Crystals of the CsCl type: density and mean nearest-neighbour distance

Calculations with r2SCAN in VASP give the density and mean nearest-neighbour distance shown here. The set holds 17 crystals of the CsCl type.

| crystal | density (g/cm³) | mean nearest-neighbour distance (Å) |
|---|---|---|
| WMo | 14.8 | 2.73 |
| AgAu | 14.4 | 2.84 |
| TaPd | 14.4 | 2.78 |
| HfRu | 13.8 | 2.79 |
| NbW | 13.6 | 2.80 |
| ZrIr | 13.1 | 2.86 |
| ScIr | 11.8 | 2.79 |
| NiRu | 11.0 | 2.50 |
| ThSn | 10.0 | 3.36 |
| FePd | 9.6 | 2.63 |
| NiSn | 9.3 | 2.74 |
| YBi | 8.4 | 3.36 |
| AlRh | 8.2 | 2.58 |
| VMn | 7.6 | 2.47 |
| ZnO | 7.2 | 2.30 |
| CsF | 5.3 | 3.15 |
| MgIn | 5.1 | 3.09 |

Compare mean nearest-neighbour distance with density. No clear pattern emerges in this table. Compare WMo with NiSn. Their mean nearest-neighbour distance values, 2.73 Å and 2.74 Å, nearly match. Their density values, 14.8 g/cm³ and 9.3 g/cm³, clearly do not.